Here we have calculated the density of states near the Fermi level and surface energy for 6 films that contain yttrium, using PBE as the method and VASP as the program, and collected the results in a table.

\begin{tabular}{lrrrr}
\hline
crystal & crystal structure & film & DOS within 0.2 eV of the Fermi level (states/eV per atom) & surface energy (J/m²) \\
\hline
YSi(100) & Cmcm & 6.4 Å & 0.98 & 1.6 \\
YGe(100) & Cmcm & 8.6 Å & 0.90 & 1.5 \\
YAlSi(110) & Cmcm & 7.5 Å & 0.58 & 1.4 \\
YNi(010) & Pnma & 10.3 Å & 0.72 & 1.3 \\
YGa2(11-20) & P6/mmm & 8.5 Å & 0.77 & 1.2 \\
YSb(001) & rock salt & 9.3 Å & 0.12 & 0.5 \\
\hline
\end{tabular}

Reading down the column, we find that the surface energy is highest for YSi(100), at 1.6 J/m², and lowest for YSb(001), at 0.5 J/m². As a rule of thumb for this table, a higher surface energy mostly comes with a higher density of states near the Fermi level, even if not every pair of crystals follows it. The comparison of YAlSi(110) with YGa2(11-20) goes against the trend. Although YAlSi(110) has the higher surface energy of the two, 1.4 J/m² rather than 1.2 J/m², its density of states near the Fermi level is lower: 0.58 states/eV per atom against 0.77 states/eV per atom.